### A table of Fermi velocity and density of states near the Fermi level for crystals that contain tin

In this example, GPAW 26.7.0 and MS2 were used to calculate the Fermi velocity and density of states near the Fermi level for 14 crystals that contain tin, and the results are collected in the table below. As a preparation step, all crystal structures were relaxed with PBEsol. The mean atomic mass in the table is not a calculated result. It follows directly from the chemical formula.

```json
[
  {"crystal": "BeSnSe2", "structure": "R-3m", "mean Fermi velocity (×10⁵ m/s)": 5.45, "mean atomic mass (u)": 71.42, "DOS within 0.2 eV of the Fermi level (states/eV per atom)": 0.178},
  {"crystal": "Si2Sn", "structure": "antifluorite", "mean Fermi velocity (×10⁵ m/s)": 11.59, "mean atomic mass (u)": 58.29, "DOS within 0.2 eV of the Fermi level (states/eV per atom)": 0.562},
  {"crystal": "SiGeSn2", "structure": "Cm", "mean Fermi velocity (×10⁵ m/s)": 9.54, "mean atomic mass (u)": 84.53, "DOS within 0.2 eV of the Fermi level (states/eV per atom)": 0.357},
  {"crystal": "Si2Sn", "structure": "P6/mmm", "mean Fermi velocity (×10⁵ m/s)": 10.85, "mean atomic mass (u)": 58.29, "DOS within 0.2 eV of the Fermi level (states/eV per atom)": 0.554},
  {"crystal": "Au2PdSn", "structure": "Heusler", "mean Fermi velocity (×10⁵ m/s)": 8.64, "mean atomic mass (u)": 154.77, "DOS within 0.2 eV of the Fermi level (states/eV per atom)": 0.408},
  {"crystal": "SnPbAs2", "structure": "R3m", "mean Fermi velocity (×10⁵ m/s)": 6.53, "mean atomic mass (u)": 118.94, "DOS within 0.2 eV of the Fermi level (states/eV per atom)": 0.443},
  {"crystal": "Ni2AgSn", "structure": "Heusler", "mean Fermi velocity (×10⁵ m/s)": 6.67, "mean atomic mass (u)": 85.99, "DOS within 0.2 eV of the Fermi level (states/eV per atom)": 0.526},
  {"crystal": "Hf2GeSn", "structure": "R3m", "mean Fermi velocity (×10⁵ m/s)": 2.75, "mean atomic mass (u)": 137.08, "DOS within 0.2 eV of the Fermi level (states/eV per atom)": 0.600},
  {"crystal": "GeSn", "structure": "NiAs type", "mean Fermi velocity (×10⁵ m/s)": 10.63, "mean atomic mass (u)": 95.67, "DOS within 0.2 eV of the Fermi level (states/eV per atom)": 0.488},
  {"crystal": "Fe3Sn", "structure": "Fm-3m", "mean Fermi velocity (×10⁵ m/s)": 3.31, "mean atomic mass (u)": 71.56, "DOS within 0.2 eV of the Fermi level (states/eV per atom)": 0.853},
  {"crystal": "CuAgSn", "structure": "I4mm", "mean Fermi velocity (×10⁵ m/s)": 10.59, "mean atomic mass (u)": 96.71, "DOS within 0.2 eV of the Fermi level (states/eV per atom)": 0.280},
  {"crystal": "CuAg2Sn", "structure": "Heusler", "mean Fermi velocity (×10⁵ m/s)": 12.27, "mean atomic mass (u)": 99.50, "DOS within 0.2 eV of the Fermi level (states/eV per atom)": 0.214},
  {"crystal": "GeSn2Sb", "structure": "Cm", "mean Fermi velocity (×10⁵ m/s)": 9.56, "mean atomic mass (u)": 107.95, "DOS within 0.2 eV of the Fermi level (states/eV per atom)": 0.442},
  {"crystal": "GaGeSn2", "structure": "Cm", "mean Fermi velocity (×10⁵ m/s)": 9.51, "mean atomic mass (u)": 94.94, "DOS within 0.2 eV of the Fermi level (states/eV per atom)": 0.417}
]
```

In this set of crystals, the Fermi velocity does not tell us much about the density of states near the Fermi level. The two show no clear connection. Among these crystals, Fe3Sn has the highest density of states near the Fermi level (0.853 states/eV per atom). The lowest value, 0.178 states/eV per atom, is found for BeSnSe2.